**Values of maximum shift of a host atom and density of states near the Fermi level for carbon vacancies**

The table lists maximum shift of a host atom and density of states near the Fermi level for 10 carbon vacancies. All values were calculated with PBE in Quantum ESPRESSO.

```
crystal,crystal structure,defect,max. shift of a host atom (Å),DOS within 0.4 eV of the Fermi level (states/eV per atom)
Si4GeC3,P-43m,"C vacancy, cell of 31 atoms",0.42,0.047
Si5GeC4,Imm2,"C vacancy (site 2 of 2), cell of 29 atoms",0.46,0.117
ZrHfC2,R-3m,"C vacancy, cell of 27 atoms",0.09,0.195
Hf4C3N,Pm-3m,"C vacancy, cell of 31 atoms",0.09,0.199
HfTiC2,R-3m,"C vacancy, cell of 27 atoms",0.14,0.206
TiC,rock salt,"C vacancy, cell of 31 atoms",0.08,0.233
Zr4CN3,R-3m,"C vacancy, cell of 31 atoms",0.08,0.310
Hf2InC,P6_3/mmc,"C vacancy, cell of 31 atoms",0.07,0.348
Nb2AlC,P6_3/mmc,"C vacancy, cell of 31 atoms",0.02,0.439
Zr3CN,R3c,"C vacancy, cell of 29 atoms",0.09,0.656
```

The density of states near the Fermi level ranges from 0.047 states/eV per atom for the C vacancy in Si4GeC3 to 0.656 states/eV per atom for the C vacancy in Zr3CN. Most pairs of crystals follow one pattern. The one with the larger maximum shift of a host atom has the lower density of states near the Fermi level. The C vacancy in Zr3CN and the C vacancy in TiC go against this. The maximum shift of a host atom of the C vacancy in Zr3CN is larger, 0.09 Å against 0.08 Å. Yet its density of states near the Fermi level is higher, 0.656 states/eV per atom against 0.233 states/eV per atom. The C vacancy in HfTiC2 and the C vacancy in ZrHfC2 likewise do not follow the tendency. With 0.14 Å, the maximum shift of a host atom of the C vacancy in HfTiC2 is larger than the 0.09 Å of the C vacancy in ZrHfC2. Its density of states near the Fermi level of 0.206 states/eV per atom is nonetheless higher than 0.195 states/eV per atom. Crystals that contain nitrogen, 3 of them, have a mean density of states near the Fermi level of 0.388 states/eV per atom. The remaining ones have a mean of 0.226 states/eV per atom.